### Volume per atom, band gap and formation energy across crystals of space group P6_3mc

We calculated the volume per atom, band gap and formation energy of 8 crystals of space group P6_3mc. The method was PBE, and the runs were done in SIESTA 5.4.2. The mean atomic mass is the exception among the columns. It follows from the formula alone.

| crystal | volume per atom (Å³) | mean atomic mass (u) | band gap (eV) | formation energy (eV/atom) |
|---|---|---|---|---|
| BaIn2SbP | 33.1 | 103.9 | 0.416 | -0.5550 |
| Mg6SiO8 | 14.3 | 20.1 | 0.435 | -2.1951 |
| AuGeN | 15.3 | 94.5 | 0.000 | 0.3074 |
| CuS | 18.1 | 47.8 | 0.000 | -0.1220 |
| YAuSn | 24.0 | 134.9 | 0.000 | -0.8142 |
| Cd3Te2Se | 33.6 | 111.9 | 0.379 | -0.4079 |
| AgGeN | 14.5 | 64.8 | 0.000 | 0.2207 |
| Si3GeC2 | 13.5 | 30.2 | 0.000 | 0.2338 |

Now compare the mean atomic mass with the volume per atom. Crystals whose mean atomic mass is higher mostly have a larger volume per atom too. This is a tendency, not a strict rule. Compare AuGeN with CuS. The mean atomic mass is 94.5 u for AuGeN and 47.8 u for CuS. The volume per atom is 15.3 Å³ for AuGeN and 18.1 Å³ for CuS. So here the trend breaks, since the volume per atom of AuGeN is smaller. Cd3Te2Se has the largest volume per atom here, 33.6 Å³. Si3GeC2 has the smallest, 13.5 Å³. 3 of the crystals contain germanium. Their average volume per atom comes to 14.4 Å³. The other crystals average 24.6 Å³. PBE usually underestimates band gaps compared with measurements.